Table of minimum direct gaps for crystals of space group C2/m

For 6 crystals of space group C2/m, the minimum direct gaps were calculated with LDA using FLEUR. The values are given below. The crystal structures had been relaxed beforehand with r2SCAN, a different method from the one used here. Unlike the other columns, the mean atomic mass is taken from the formula rather than from the calculations.

| crystal | mean atomic mass (u) | minimum direct gap (eV) |
|---|---|---|
| AlInCu2O4 | 41.61 | 1.18 |
| Y2Sc2InN5 | 45.26 | 1.17 |
| AlIn2N3 | 49.77 | 1.03 |
| YScIn2N4 | 52.44 | 1.88 |
| In6Br5Cl | 93.66 | 0.89 |
| TlAg3Se2 | 114.32 | 0.33 |

A larger minimum direct gap mostly goes together with a lower mean atomic mass in this table. An exception is found for YScIn2N4 and Y2Sc2InN5: YScIn2N4 has the larger minimum direct gap of the two (1.88 eV against 1.17 eV), yet its mean atomic mass is higher (52.44 u against 45.26 u). Averaged over the 3 crystals that contain nitrogen, the minimum direct gap comes to 1.36 eV, while the other crystals give a mean of 0.80 eV.